The following table collects the calculated band gaps of 14 crystals that contain cadmium. The calculations were carried out in GPAW 26.7.0 at the WC level. Before these calculations, the structures were relaxed with LDA. No calculation enters the mean atomic mass, which is given by the formula of each crystal.

| crystal | structure | band gap (eV) | mean atomic mass (u) |
|---|---|---|---|
| ZnCd3Se4 | P-43m | 0.675 | 89.8 |
| ZnCd3S4 | P-43m | 1.234 | 66.4 |
| ZnCd3TeSe3 | R3m | 0.565 | 95.9 |
| CdS | zinc blende | 1.022 | 72.2 |
| Cd2Hg2Te2SeS | Pmm2 | 0.000 | 124.0 |
| CdHg3Pb2Se3S3 | P31m | 0.000 | 121.8 |
| Zn3CdS4 | P-43m | 1.790 | 54.6 |
| CdHgSeS | P3m1 | 0.000 | 106.0 |
| ZnCd5Te6 | P3m1 | 0.720 | 116.1 |
| Cd3SiTe | Pmmm | 0.000 | 98.6 |
| CdZnS2 | P-4m2 | 1.415 | 60.5 |
| Mg4CdHgO6 | P2/m | 1.303 | 42.2 |
| Cd2Hg3PbSe3S3 | P31m | 0.351 | 113.9 |
| ZnCd3Te2Se2 | Cmm2 | 0.535 | 102.0 |

- The mean band gap is 0.304 eV over the 7 crystals that contain selenium and 1.069 eV over the remaining ones.
- The mean atomic mass and the band gap tend to move in opposite directions across the table.
- A counterexample is provided by ZnCd5Te6 and Cd3SiTe. The mean atomic mass is 116.1 u for ZnCd5Te6 and 98.6 u for Cd3SiTe, so that of ZnCd5Te6 is higher. The band gap is 0.720 eV for ZnCd5Te6 and 0.000 eV for Cd3SiTe, so that of ZnCd5Te6 is larger.